Calculated change in volume per atom, distance to the site's neighbours and density of states near the Fermi level of point defects in crystals that contain ruthenium

Listed below are the change in volume per atom, distance to the site's neighbours and density of states near the Fermi level of 10 point defects in crystals that contain ruthenium. The numbers come from calculations with r2SCAN as the method and the unnamed code as the code.

| crystal | crystal structure | defect | change in volume (%) | mean distance to neighbours (Å) | DOS within 0.4 eV of the Fermi level (states/eV per atom) |
|---|---|---|---|---|---|
| Ti2Al2RhIrRu2 | I4mm | Ni-doped, cell of 32 atoms | -0.53 | 2.7879 | 0.304 |
| Al6Cu3IrRu4 | Amm2 | 8.33% Ga | 0.15 | 2.7593 | 0.454 |
| Al3Rh2Ru | P4/mmm | In-doped, cell of 24 atoms | 2.23 | 2.6529 | 0.286 |
| PtRu2 | Immm | Mn-doped, cell of 27 atoms | 0.05 | 2.7140 | 0.854 |
| Ru | hcp | 2.78% V | -0.07 | 2.6667 | 0.795 |
| LaRu3Si2 | P6/mmm | Ba-doped, cell of 54 atoms | 0.53 | 3.4313 | 0.411 |
| Ta4Ru3W | I4/mmm | Zr-doped, cell of 32 atoms | 0.56 | 2.7827 | 0.765 |
| BaRuO3 | R-3m | F-doped, cell of 30 atoms | 0.22 | 2.1861 | 0.544 |
| RuO2 | Pa-3 | 12.5% Bi | 5.99 | 2.2385 | 0.561 |
| BaRu2O6 | P-31m | Co-doped, cell of 27 atoms | -1.30 | 1.8551 | 0.176 |

Between the density of states near the Fermi level and the change in volume per atom, no consistent trend can be seen here. In the change in volume per atom column, the top value is found for RuO2 with 12.5% Bi and the bottom value for Co-doped BaRu2O6, 5.99 % and -1.30 % respectively.